Below are 6 point defects in crystals that contain hafnium. Their maximum shift of a host atom, defect formation energy and density of states near the Fermi level come from PBEsol calculations run in the unnamed plane-wave code.

| crystal | crystal structure | defect | max. shift of a host atom (Å) | defect formation energy (eV) | DOS within 0.4 eV of the Fermi level (states/eV per atom) |
|---|---|---|---|---|---|
| ZrHfV4 | F-43m | Zr-on-V antisite, cell of 24 atoms | 0.1 | 0.614 | 1.674 |
| HfN | NiAs type | C interstitial, cell of 37 atoms | 0.7 | 4.803 | 0.245 |
| ZrHfN2 | P-6m2 | Hf vacancy, cell of 47 atoms | 0.1 | 4.340 | 0.261 |
| Hf3TiN4 | C2/m | Hf vacancy (site 3 of 4), cell of 47 atoms | 0.1 | 2.952 | 0.319 |
| Hf2Ti2C3N | R-3m | Hf vacancy, cell of 31 atoms | 0.1 | 8.760 | 0.276 |
| HfMo2 | cubic Laves | H interstitial, cell of 25 atoms | 0.1 | -0.308 | 0.550 |

Of the crystals in the table, the Hf vacancy in Hf2Ti2C3N has the highest defect formation energy, 8.760 eV, and the H interstitial in HfMo2 the lowest, -0.308 eV. On the whole, the defect formation energy falls as the density of states near the Fermi level rises: where the density of states near the Fermi level is higher, the defect formation energy tends to be lower. Compare the Zr-on-V antisite in ZrHfV4 and the H interstitial in HfMo2: the density of states near the Fermi level is 1.674 states/eV per atom for the Zr-on-V antisite in ZrHfV4 and 0.550 states/eV per atom for the H interstitial in HfMo2, while the defect formation energy is 0.614 eV and -0.308 eV. So here the higher density of states near the Fermi level goes with the higher defect formation energy. All defects here are neutral. Their energies refer to atoms exchanged with the pure elements.